**Calculated values of Debye temperature, Poisson's ratio, longitudinal speed of sound and Young's modulus for crystals of four elements**

Calculated Debye temperature, Poisson's ratio, longitudinal speed of sound and Young's modulus of 15 crystals of four elements are collected in the table. All values were obtained with MACE-MPA-0 in MACE 0.3.16.

| crystal | elastic Debye temperature (K) | Poisson's ratio | longitudinal speed of sound (km/s) | Young's modulus (GPa) |
|---|---|---|---|---|
| TiRu2BiO6 (R3) | 251 | 0.44 | 5.26 | 64 |
| CoIr5Si2Ge (Pm) | 301 | 0.38 | 4.81 | 196 |
| YRe2GeC (Cmcm) | 268 | 0.37 | 4.47 | 125 |
| Zr2HfSiO8 (C222) | 432 | 0.37 | 6.68 | 138 |
| Al2Ag2Se3S (C2) | 219 | 0.36 | 4.02 | 45 |
| Cd2GeSn2O8 (C2/m) | 340 | 0.35 | 5.15 | 97 |
| VTl3SeS3 (R3m) | 140 | 0.33 | 2.52 | 27 |
| Fe2Ni6Pd3Pt (Pmm2) | 389 | 0.32 | 5.28 | 208 |
| InSnPS6 (R3) | 276 | 0.31 | 4.40 | 55 |
| KHf2AlO6 (Fm-3m) | 454 | 0.30 | 6.16 | 173 |
| Ta2V2WC5 (R-3m) | 587 | 0.29 | 7.04 | 436 |
| MnFeNiPt (Pmmm) | 392 | 0.29 | 5.12 | 231 |
| Ti6AlSnC2 (Fm-3m) | 528 | 0.27 | 6.98 | 200 |
| Li4Mg2SiSn (Cmm2) | 399 | 0.23 | 5.32 | 64 |
| SiGeSO3 (P1) | 366 | 0.19 | 4.67 | 57 |

The highest Young's modulus in the set belongs to Ta2V2WC5, at 436 GPa, while VTl3SeS3 has the lowest Young's modulus, at 27 GPa. Crystals with a higher Debye temperature tend to have a higher Young's modulus as well.

Li4Mg2SiSn departs from this trend. Its Debye temperature is higher than that of CoIr5Si2Ge (399 K against 301 K), yet its Young's modulus is lower (64 GPa against 196 GPa). Averaged over the 3 crystals that contain carbon, the Young's modulus is 254 GPa, against 113 GPa for the other crystals. Some of these crystals exist only on paper, and calculations of this kind cannot show whether all of them can be made.